Table: minimum direct gap, electron affinity and ionisation energy of films that contain nitrogen

This table holds the calculated minimum direct gap, electron affinity and ionisation energy of 7 films that contain nitrogen. The calculations were done in SIESTA 5.4.2 at the RPBE level. Before these calculations, all structures were relaxed with PBE.

```
crystal        crystal structure    film  minimum direct gap (eV)  electron affinity (eV)  ionisation energy (eV)
Ba3SbN(11-20)           P6_3/mmc  15.2 Å                     0.81                   0.460                   1.270
Sc2AlN3(001)              I4/mmm  13.1 Å                     0.20                   2.482                   2.681
ZnSiN2(11-20)               P3m1   6.2 Å                     1.39                   3.736                   5.130
GaInN2(110)                I-42d   6.8 Å                     1.18                   4.190                   5.102
YSc2N3(010)                 C2/m   9.9 Å                     0.97                   1.715                   2.355
GeSnN2(010)                 Ima2   3.9 Å                     1.21                   3.690                   4.728
Si2N2O(110)               Cmc2_1   4.7 Å                     3.52                   3.294                   6.682
```

GaInN2(110) has the largest electron affinity of all entries (4.190 eV), while Ba3SbN(11-20) has the smallest (0.460 eV). Crystals with a higher ionisation energy mostly have a larger electron affinity as well. This does not hold for Si2N2O(110) and GaInN2(110). The ionisation energy of Si2N2O(110) is higher (6.682 eV against 5.102 eV), but its electron affinity of 3.294 eV is smaller than the 4.190 eV of GaInN2(110).